This table holds defect formation energy, maximum shift of a host atom and outward shift of the neighbours for 10 antimony vacancies in crystals that contain antimony. The values come from PBEsol calculations run in VASP.

```
crystal     crystal structure                                                                 defect  defect formation energy (eV)  max. shift of a host atom (Å)  mean outward shift of neighbours (Å)
NaSbTe2                  R-3m                                           Sb vacancy, cell of 27 atoms                         2.482                           0.09                                   0.1
MgCuSb                  I-4m2  Sb vacancy, −1.5% biaxial strain in the (001) plane, cell of 23 atoms                         2.550                           0.13                                   0.1
CdAuSb           half-Heusler                                           Sb vacancy, cell of 23 atoms                         1.039                           0.17                                   0.1
AlSb                       P1                             Sb vacancy (site 5 of 5), cell of 29 atoms                         1.358                           0.31                                   0.3
RbMnSb                 P4/nmm  Sb vacancy, −1.5% biaxial strain in the (001) plane, cell of 23 atoms                         3.299                           0.31                                  −0.2
PtSb2                    Pa-3                                           Sb vacancy, cell of 23 atoms                         2.085                           0.36                                  −0.1
Al5GaSb6                   Pm                             Sb vacancy (site 6 of 6), cell of 23 atoms                         3.209                           0.83                                  −0.3
LaPd2Sb2               P4/nmm                             Sb vacancy (5-fold site), cell of 29 atoms                         3.044                           1.52                                  −0.6
BiSb3Te5Se                  –                      Sb vacancy (site 3 of 3), sheet, cell of 19 atoms                         1.548                           2.39                                  −0.5
InAlSb2                   R3m                   Sb vacancy (next to 3 Al and 1 In), cell of 27 atoms                         3.030                           2.98                                  −0.7
```

Of all entries, the Sb vacancy in AlSb has the largest outward shift of the neighbours (0.3 Å) and the Sb vacancy in InAlSb2 the smallest outward shift of the neighbours (−0.7 Å). There is a tendency for the maximum shift of a host atom to be smaller in crystals whose outward shift of the neighbours is larger. The Sb vacancy in AlSb and the Sb vacancy in NaSbTe2 go against this. The outward shift of the neighbours is 0.3 Å for the Sb vacancy in AlSb and 0.1 Å for the Sb vacancy in NaSbTe2, while the maximum shift of a host atom is 0.31 Å for the Sb vacancy in AlSb and 0.09 Å for the Sb vacancy in NaSbTe2, so the Sb vacancy in AlSb has the larger maximum shift of a host atom despite its larger outward shift of the neighbours.